### Computed values of band gaps for crystals of four elements

For 15 crystals of four elements, the band gaps were calculated with LDA, using SIESTA, and are given below. The calculations used structures previously relaxed with PBE. No calculation was needed for the mean atomic mass, which followed from the formula.

| crystal | structure | band gap (eV) | mean atomic mass (u) |
|---|---|---|---|
| Ni2Pt2Si3Ge | P4mm | 0.0 | 83.05 |
| NiRuSiSn | Pmn2_1 | 0.0 | 76.64 |
| Sr2SnPbO6 | P4/mmm | 0.0 | 59.71 |
| AlGa5As3P3 | Pm | 0.9 | 57.77 |
| Sr2HfSnO6 | Fm-3m | 3.6 | 56.84 |
| K2TaBiO6 | P4/mmm | 0.0 | 56.41 |
| Sr2ZrHfO6 | P4/mmm | 3.2 | 54.09 |
| CoNiSi2As2 | R3m | 0.0 | 53.94 |
| Sr2HfGeO6 | Fm-3m | 3.9 | 52.24 |
| ScGaIn2N4 | I-4 | 1.6 | 50.04 |
| SrZrNb2O8 | C2 | 3.0 | 41.05 |
| Al2Ga2PN3 | Pmm2 | 0.0 | 33.30 |
| Y2Sc2Al3N7 | R-3m | 0.2 | 31.91 |
| K6TaNbO16 | C2 | 2.7 | 31.85 |
| CaLiTiH6 | F-43m | 0.0 | 11.21 |

AlGa5As3P3 and Sr2HfSnO6 had nearly the same mean atomic mass, 57.77 u and 56.84 u, but clearly different band gaps, 0.9 eV and 3.6 eV. Sorting the crystals by mean atomic mass did not bring the band gaps into any clear order. Of the crystals in the table, 3 contain hafnium. Their band gap averaged 3.6 eV, whereas the others averaged 0.7 eV.

Calculations of this kind did not show whether all of these crystals can be made, and some of them exist only on paper.